### Calculated density and formation energy of crystals that contain cobalt

Density and formation energy, calculated with PET-OMat-S in UPET, for 9 crystals that contain cobalt. Values are below. Mean atomic mass is not a calculated result. It follows from the formula.

| crystal | density (g/cm³) | mean atomic mass (u) | formation energy (eV/atom) |
|---|---|---|---|
| YHfCo11 (Imm2) | 9.2 | 70 | −0.122 |
| Co3NiSi4 (R3) | 6.6 | 43 | −0.575 |
| Co2Ni2SiGe (P3m1) | 8.3 | 56 | −0.308 |
| Fe5Co3Pd2 (P4/mmm) | 8.9 | 67 | −0.041 |
| Co2ReWP2 (Pmn2_1) | 12.6 | 92 | −0.405 |
| CrAlCo2 (Heusler) | 7.0 | 49 | −0.248 |
| TiAl4Co (R-3m) | 3.4 | 36 | −0.044 |
| ZrCo5PtGe6 (Cmm2) | 9.3 | 78 | −0.325 |
| Mg2CoIr5B2 (P4/mbm) | 14.0 | 109 | −0.373 |

For density, Mg2CoIr5B2 is at the top with 14.0 g/cm³ and TiAl4Co at the bottom with 3.4 g/cm³. Density and mean atomic mass give exactly the same ranking in this table.

The calculations say nothing about whether each crystal can be made. Some of them exist only on paper.